Gallium vacancies in crystals that contain arsenic: outward shift of the neighbours, defect formation energy and maximum shift of a host atom

PBE calculations in GPAW 26.7.0 gave the outward shift of the neighbours, defect formation energy and maximum shift of a host atom listed here for 11 gallium vacancies in crystals that contain arsenic.

| crystal | crystal structure | defect | mean outward shift of neighbours (Å) | defect formation energy (eV) | max. shift of a host atom (Å) |
|---|---|---|---|---|---|
| GaAs | Pa-3 | Ga vacancy, cell of 31 atoms | -0.01 | 1.8 | 0.45 |
| AlGa4As5 | Cm | Ga vacancy (site 3 of 4), cell of 29 atoms | -0.22 | 3.4 | 0.28 |
| AlGa3Bi2As2 | P3m1 | Ga vacancy (site 2 of 3), cell of 31 atoms | -0.25 | 1.3 | 0.47 |
| Ga4SbAs3 | R3m | Ga vacancy (site 3 of 4), cell of 31 atoms | -0.20 | 2.7 | 0.26 |
| Ga2SbAs | P3m1 | Ga vacancy (next to 1 As and 3 Sb), cell of 35 atoms | -0.36 | 1.7 | 0.39 |
| Ga3InSb2As2 | Amm2 | Ga vacancy (site 1 of 2), cell of 31 atoms | -0.25 | 2.4 | 0.33 |
| GaBAs2 | R3m | Ga vacancy, cell of 27 atoms | -0.32 | 1.3 | 0.42 |
| GaInBiAs | R3m | Ga vacancy, cell of 27 atoms | -0.40 | 1.5 | 0.42 |
| AlGa2As3 | I-4m2 | Ga vacancy, cell of 53 atoms | -0.16 | 3.2 | 0.17 |
| GaIn3As4 | P-43m | Ga vacancy, cell of 31 atoms | -0.26 | 3.3 | 0.26 |
| AlGa2Sb2As | Cm | Ga vacancy (next to 1 As and 3 Sb), cell of 35 atoms | -0.24 | 2.2 | 0.28 |

Crystals with a higher defect formation energy mostly have a smaller maximum shift of a host atom. The Ga vacancy in AlGa4As5 and the Ga vacancy in Ga4SbAs3 are an exception. With 3.4 eV against 2.7 eV, the Ga vacancy in AlGa4As5 has the higher defect formation energy, yet its maximum shift of a host atom of 0.28 Å is larger than the 0.26 Å of the Ga vacancy in Ga4SbAs3. Each defect is neutral, and its energy counts atoms as exchanged with the pure elements.